# Crystals of three elements: electronic permittivity and band gap

The following 7 crystals of three elements are listed with their electronic permittivity and band gap, as calculated with N12 in the program VASP 6.6.1. All structures used here had previously been relaxed with r2SCAN.

```
crystal           electronic relative permittivity  band gap (eV)
MgV2O6 (C2/m)                                  4.1            2.5
TaInO4 (P2/c)                                  4.7            3.7
MgAs2O6 (C2/m)                                 3.3            2.7
ZnGeO3 (R3c)                                   4.4            2.1
NbInO4 (P2/c)                                  5.1            3.2
Ga2TeS2 (I4_1md)                               6.1            2.1
Y2C3N6 (C2/m)                                  4.4            2.5
```

The highest electronic permittivity in the table belongs to Ga2TeS2 (6.1), the lowest to MgAs2O6 (3.3). No consistent pattern links the electronic permittivity to the band gap in these data.